Calculations with PBEsol in GPAW 26.7.0 supply the formation energies of the 16 crystals of space group Cmmm that contain nitrogen shown below. The mean atomic mass given in the table is determined by the composition alone and does not derive from the calculations.

| crystal | mean atomic mass (u) | formation energy (eV/atom) |
|---|---|---|
| ZrHf2TiN4 | 69.0 | -1.89 |
| ZrTi2N3 | 38.2 | -1.86 |
| Zr2HfNbN4 | 63.7 | -1.76 |
| Zr2TiNbN4 | 47.4 | -1.72 |
| Hf4CN3 | 96.0 | -1.71 |
| Ti4CN3 | 30.7 | -1.68 |
| Ti3CN2 | 30.6 | -1.60 |
| YSc3InN5 | 40.9 | -1.52 |
| Ti2CN | 30.4 | -1.44 |
| YScAl2N4 | 30.5 | -1.33 |
| Ti8CN3 | 36.4 | -1.27 |
| YAl3N4 | 28.2 | -1.25 |
| Zr2NbRuN4 | 54.1 | -1.08 |
| Hf4CN | 123.3 | -1.01 |
| ZrNbSi2N4 | 37.0 | -0.55 |
| Fe2Ni2N | 48.6 | -0.02 |

For the crystals listed, knowledge of the mean atomic mass gives little indication of the formation energy. A mean formation energy of -1.64 eV/atom is found for the 7 crystals that contain titanium, and one of -1.14 eV/atom for all other crystals in the table.